The table below collects the Fermi velocity and density of states near the Fermi level for 10 crystals that contain silver, computed with r2SCAN in GPAW 26.7.0. Keep in mind that the mean atomic mass is not an output of the calculations, because the formula fixes it.

```json
[
  {"crystal": "Ag2O (CdI2 type)", "mean Fermi velocity (×10⁵ m/s)": 3.86, "DOS within 0.2 eV of the Fermi level (states/eV per atom)": 0.59, "mean atomic mass (u)": 77},
  {"crystal": "SrGaAg2 (R-3m)", "mean Fermi velocity (×10⁵ m/s)": 7.41, "DOS within 0.2 eV of the Fermi level (states/eV per atom)": 0.45, "mean atomic mass (u)": 93},
  {"crystal": "YAg (CsCl type)", "mean Fermi velocity (×10⁵ m/s)": 6.02, "DOS within 0.2 eV of the Fermi level (states/eV per atom)": 0.59, "mean atomic mass (u)": 98},
  {"crystal": "NbAg3 (Cu3Au type)", "mean Fermi velocity (×10⁵ m/s)": 1.93, "DOS within 0.2 eV of the Fermi level (states/eV per atom)": 2.02, "mean atomic mass (u)": 104},
  {"crystal": "AgRu (CsCl type)", "mean Fermi velocity (×10⁵ m/s)": 3.62, "DOS within 0.2 eV of the Fermi level (states/eV per atom)": 1.52, "mean atomic mass (u)": 104},
  {"crystal": "Cu2AgPt (Pmm2)", "mean Fermi velocity (×10⁵ m/s)": 7.45, "DOS within 0.2 eV of the Fermi level (states/eV per atom)": 0.33, "mean atomic mass (u)": 108},
  {"crystal": "InAg (R-3m)", "mean Fermi velocity (×10⁵ m/s)": 12.04, "DOS within 0.2 eV of the Fermi level (states/eV per atom)": 0.35, "mean atomic mass (u)": 111},
  {"crystal": "InCuAgIr (Pmmm)", "mean Fermi velocity (×10⁵ m/s)": 7.26, "DOS within 0.2 eV of the Fermi level (states/eV per atom)": 0.25, "mean atomic mass (u)": 120},
  {"crystal": "LaAg (CsCl type)", "mean Fermi velocity (×10⁵ m/s)": 5.30, "DOS within 0.2 eV of the Fermi level (states/eV per atom)": 0.85, "mean atomic mass (u)": 123},
  {"crystal": "GaAgRe2 (P4/mmm)", "mean Fermi velocity (×10⁵ m/s)": 4.53, "DOS within 0.2 eV of the Fermi level (states/eV per atom)": 0.84, "mean atomic mass (u)": 138}
]
```

Of all the crystals here, InAg gives the highest Fermi velocity, 12.04 ×10⁵ m/s, and NbAg3 the lowest Fermi velocity, 1.93 ×10⁵ m/s. There's a trend here: go to a higher density of states near the Fermi level and the Fermi velocity tends to be lower. One exception is InAg against InCuAgIr: InAg has the higher density of states near the Fermi level (0.35 states/eV per atom against 0.25 states/eV per atom), yet its Fermi velocity is higher, 12.04 ×10⁵ m/s against 7.26 ×10⁵ m/s.